Here are band gap, minimum optical phonon frequency and maximum zone-centre phonon frequency without LO shift for 8 crystals that contain oxygen. None of these are measured. They were calculated with HISS in the unnamed plane-wave code.

```
crystal,band gap (eV),min. optical phonon at Γ (cm⁻¹),"max. phonon at Γ, no LO shift (cm⁻¹)"
Ti3AsO2 (P-3m1),0.0,119.11,439
NiAgO2 (R-3m),0.0,-1451.71,618
Ti3SbO2 (P-3m1),0.0,37.12,476
BaSrPb2O6 (Imm2),1.3,-47.09,706
LiNbO2 (P6_3/mmc),2.7,70.50,758
Ba2TaFeO6 (Fm-3m),3.8,131.01,837
SnO2 (rutile),4.4,139.32,815
MgSiO3 (Cmcm),8.6,210.83,866
```

Sort the crystals by maximum zone-centre phonon frequency without LO shift. The band gap then mostly rises along the list. So a higher maximum zone-centre phonon frequency without LO shift tends to go with a larger band gap. Ba2TaFeO6 and SnO2 are one exception. The maximum zone-centre phonon frequency without LO shift of Ba2TaFeO6 is higher (837 cm⁻¹ against 815 cm⁻¹). But its band gap is smaller (3.8 eV against 4.4 eV).

Look for negative values in the phonon table. Each one is an imaginary frequency. Where one appears, the structure is not stable in this form.